Using the unnamed code with r2SCAN, we obtained the band gap, formation energy and density of 12 crystals of space group I-4, listed in the table below.

| crystal | band gap (eV) | formation energy (eV/atom) | density (g/cm³) |
|---|---|---|---|
| LiCuHgPbTe4 | 0.0 | -0.340 | 6.32 |
| Cu2HgSnS4 | 0.0 | -0.402 | 5.59 |
| Zn2SiGeAs4 | 1.0 | -0.257 | 5.01 |
| AlGaIn2N4 | 1.3 | -0.586 | 6.10 |
| Al2CuAgTe4 | 1.6 | -0.426 | 5.26 |
| MgCdSi2As4 | 1.6 | -0.319 | 4.32 |
| Al4GaAs5 | 1.8 | -0.597 | 4.01 |
| Al2AgAuS4 | 1.8 | -0.834 | 4.81 |
| Al4GaP5 | 1.9 | -0.702 | 2.69 |
| HfGe5N8 | 1.9 | -0.310 | 6.48 |
| Mg2SiSnN4 | 2.6 | -0.886 | 4.29 |
| Al4GaN5 | 4.0 | -1.418 | 3.88 |

The density spans from 2.69 g/cm³ for Al4GaP5 to 6.48 g/cm³ for HfGe5N8. Crystals with a higher density mostly have a higher formation energy as well. AlGaIn2N4 and MgCdSi2As4 go against this tendency. AlGaIn2N4 has the higher density (6.10 g/cm³ against 4.32 g/cm³), yet its formation energy, -0.586 eV/atom, is lower than that of MgCdSi2As4, -0.319 eV/atom. Going down the group in the series Al4GaN5 3.88 g/cm³, Al4GaP5 2.69 g/cm³, Al4GaAs5 4.01 g/cm³, the density changes direction along the way. Averaged over the 3 crystals that contain copper, the density is 5.72 g/cm³. The remaining crystals average 4.62 g/cm³.